# Calculated electron affinity, ionisation energy and minimum direct gap of films that contain indium

This section records the electron affinity, ionisation energy and minimum direct gap calculated for 18 films that contain indium. All values came from r2SCAN calculations carried out in the unnamed code. Prior to these calculations, PBE had been used to relax the crystal structures.

| crystal | crystal structure | film | electron affinity (eV) | ionisation energy (eV) | minimum direct gap (eV) |
|---|---|---|---|---|---|
| GaInO3(001) | C2/m | 11.9 Å | 5.88 | 6.78 | 0.9 |
| GaInSe3(11-20) | R3c | 6.8 Å | 5.02 | 6.06 | 1.1 |
| In2CO(11-20) | R3m | 7.4 Å | 4.78 | 4.95 | 0.3 |
| GaIn3N4(010) | Cm | 5.2 Å | 4.75 | 5.41 | 0.7 |
| GaInBAs3(11-20) | P3m1 | 5.9 Å | 4.65 | 5.02 | 0.5 |
| AlGa2In2As5(11-20) | R3m | 6.3 Å | 4.62 | 5.30 | 0.9 |
| In5AsN4(100) | Imm2 | 7.3 Å | 4.55 | 5.20 | 0.8 |
| InAs(110) | zinc blende | 19.6 Å | 4.54 | 5.08 | 0.5 |
| Ga2InSbAs2(11-20) | P3m1 | 6.4 Å | 4.49 | 5.10 | 0.9 |
| Ga3InN4(010) | Cm | 8.3 Å | 4.42 | 5.77 | 1.4 |
| InCuSe2(110) | I-42d | 8.3 Å | 4.37 | 5.15 | 0.8 |
| GaInAs2(11-20) | R3m | 10.6 Å | 4.13 | 5.14 | 1.0 |
| AlGaInBSb4(010) | Cm | 4.3 Å | 3.97 | 5.28 | 1.4 |
| In2SbP(11-20) | P3m1 | 8.9 Å | 3.90 | 5.16 | 1.3 |
| GaIn4Sb5(11-20) | R3m | 4.6 Å | 3.79 | 5.05 | 1.6 |
| Al3InSb2P2(010) | Cm | 4.2 Å | 3.63 | 5.63 | 2.1 |
| AlGaIn3As3N2(010) | Cm | 3.9 Å | 3.57 | 5.66 | 2.3 |
| ScAlIn2N4(010) | Cm | 3.4 Å | 3.15 | 5.10 | 1.9 |

Of the crystals in the table, AlGaIn3As3N2(010) had the largest minimum direct gap, at 2.3 eV, and In2CO(11-20) the smallest, at 0.3 eV. Crystals with a larger electron affinity tended to have a smaller minimum direct gap. This tendency did not hold for GaInSe3(11-20) and InAs(110). Although GaInSe3(11-20) had the larger electron affinity (5.02 eV against 4.54 eV), its minimum direct gap of 1.1 eV was larger than the 0.5 eV of InAs(110). The tendency was likewise broken by GaInO3(001) relative to GaInBAs3(11-20). With 5.88 eV, the electron affinity of GaInO3(001) was larger than the 4.65 eV of GaInBAs3(11-20), whereas the minimum direct gap of GaInO3(001) was larger, at 0.9 eV compared with 0.5 eV. Splitting the table gave a mean minimum direct gap of 1.7 eV for the 5 crystals that contain aluminium and of 0.9 eV for the others.